**Crystals that contain nitrogen: calculated density and elastic constant C13**

This table collects calculated density and elastic constant C13 for 9 crystals that contain nitrogen, obtained with PET-OMat-S in UPET.

| crystal | density (g/cm³) | C13 (GPa) |
|---|---|---|
| Na2AgN (P4/mmm) | 2.9 | 10.72 |
| Mg6Zn2CN (P4/mmm) | 3.1 | 41.10 |
| AlGa6As4N3 (R3m) | 5.1 | 45.27 |
| GaB3As2N2 (R3m) | 5.1 | 54.62 |
| V3Ga2Co3N2 (P-4m2) | 7.3 | 106.18 |
| ScAl5N6 (P-4m2) | 3.2 | 134.33 |
| NbW2C2N (P3m1) | 12.8 | 160.71 |
| Ta4WCN4 (P3m1) | 14.8 | 182.82 |
| Ti2MoCN2 (P3m1) | 6.4 | 194.01 |

The density and the elastic constant C13 tend to rise together across the table. NbW2C2N has a higher density than Ti2MoCN2, 12.8 g/cm³ against 6.4 g/cm³. Its elastic constant C13 is nevertheless lower, 160.71 GPa against 194.01 GPa. The values of density span from 14.8 g/cm³ for Ta4WCN4 down to 2.9 g/cm³ for Na2AgN.